Effective hole mass and band gap across crystals of three elements

We calculated the effective hole mass and band gap of 12 crystals of three elements with r2SCAN+D3(BJ), using GPAW 26.7.0, and collect the values below.

<table>
<tr><th>crystal</th><th>structure</th><th>hole mass (mₑ)</th><th>band gap (eV)</th></tr>
<tr><td>BiSI</td><td>Pnma</td><td>1.02</td><td>2.118</td></tr>
<tr><td>WSeS</td><td>Cm</td><td>0.74</td><td>1.118</td></tr>
<tr><td>HfTiS4</td><td>P3m1</td><td>0.69</td><td>0.626</td></tr>
<tr><td>Sr2SeS</td><td>P4/mmm</td><td>0.50</td><td>2.765</td></tr>
<tr><td>AlB3As4</td><td>Imm2</td><td>0.49</td><td>0.827</td></tr>
<tr><td>Zn2CdS3</td><td>P3m1</td><td>0.46</td><td>2.011</td></tr>
<tr><td>Ga8Se7S</td><td>Pm</td><td>0.34</td><td>1.476</td></tr>
<tr><td>BeCd2Se3</td><td>P3m1</td><td>0.32</td><td>1.486</td></tr>
<tr><td>Al2GaP3</td><td>I-4m2</td><td>0.32</td><td>1.921</td></tr>
<tr><td>Ga2HgSe4</td><td>I-4</td><td>0.29</td><td>1.480</td></tr>
<tr><td>In4Se3S</td><td>Cm</td><td>0.26</td><td>0.918</td></tr>
<tr><td>GaIn5Se6</td><td>Cm</td><td>0.23</td><td>0.861</td></tr>
</table>

- No crystal in the table exceeds the effective hole mass of BiSI, and none falls below that of GaIn5Se6.
- The effective hole mass and the band gap show no clear relation in this table.
- The 4 crystals that contain gallium have a mean effective hole mass of 0.29 mₑ, the others one of 0.56 mₑ.